**The net spin moment per atom and band gap of crystals that contain zinc from calculation**

Listed in the table are the net spin moment per atom and band gap of 11 crystals that contain zinc, computed with r2SCAN using the GPAW code. Keep in mind that a different method, PBEsol, was used to relax the crystal structures before these calculations were done.

```
crystal     structure  net moment per atom (μB)  band gap (eV)
ZnCrFeCo        F-43m                      1.84          0.000
MnZnS2            R3m                      1.25          1.012
ZnCr4FeS8       F-43m                      1.14          0.000
MnZnTe2          R-3m                      1.10          0.000
ZnCrTe2          R-3m                      0.93          0.000
ZnCo          WC type                      0.86          0.000
MnZnCdTe3        Imm2                      0.83          1.009
MnZnCdSe3        Imm2                      0.83          0.867
Mn3Zn2O8         C2/m                      0.69          1.752
Rb2ZnNiCl6      P-3m1                      0.20          2.510
MnZnS2             Cm                      0.00          1.882
```

- At one end of the range is ZnCrFeCo, whose net spin moment per atom is largest in the table at 1.84 μB, and at the other end is MnZnS2 (Cm), whose net spin moment per atom is smallest, at 0.00 μB.
- As a rule, though not without exceptions, the crystals whose net spin moment per atom is larger have a smaller band gap.
- Look at MnZnS2 (R3m) and ZnCo to see that the rule is not strict: MnZnS2 (R3m) has a larger net spin moment per atom (1.25 μB against 0.86 μB), but a larger band gap (1.012 eV against 0.000 eV).